Table of mean nearest-neighbour distance, density and formation energy for crystals that contain niobium

The table lists mean nearest-neighbour distance, density and formation energy for 14 crystals that contain niobium, all calculated at the PET-MAD-S 1.6 level with UPET 0.3.1.

| crystal | mean nearest-neighbour distance (Å) | density (g/cm³) | formation energy (eV/atom) |
|---|---|---|---|
| YNbSN2 (P-6m2) | 2.2031 | 5.4 | -1.65 |
| Nb2N3 (P-3m1) | 1.8532 | 7.3 | -0.93 |
| Nb2VN3 (P-6m2) | 2.1654 | 7.6 | -1.32 |
| LuNbN2F2 (P-4m2) | 2.0694 | 7.8 | -2.43 |
| ZrNb3N4 (Pm-3m) | 2.2334 | 7.9 | -1.32 |
| NbMoC2 (P4/mmm) | 2.2124 | 8.1 | -0.28 |
| TaNb6N7 (P-6m2) | 2.2298 | 9.1 | -1.37 |
| HfNb2N3 (P-3m1) | 2.2052 | 10.1 | -1.42 |
| Ta2Nb2MoC5 (R-3m) | 2.2188 | 10.6 | -0.56 |
| TaNbC2 (C2/m) | 2.2271 | 11.0 | -0.72 |
| TaNbCN (Pmm2) | 2.2403 | 11.1 | -0.91 |
| Ta3Nb3Sn2 (Pmm2) | 2.7074 | 11.8 | -0.15 |
| NbPtRu2 (Heusler) | 2.6933 | 13.5 | -0.17 |
| NbW3C2N2 (Pmm2) | 2.1825 | 13.7 | -0.47 |

Of all entries, NbW3C2N2 has the highest density (13.7 g/cm³) and YNbSN2 the lowest (5.4 g/cm³). In general, formation energy and density go up together here, with a few departures. Not every pair fits. Nb2N3 has -0.93 eV/atom for the formation energy and HfNb2N3 has -1.42 eV/atom, but the density of Nb2N3 (7.3 g/cm³) is lower than that of HfNb2N3 (10.1 g/cm³). These calculations say nothing about whether every crystal here can be made. Several may exist only on paper.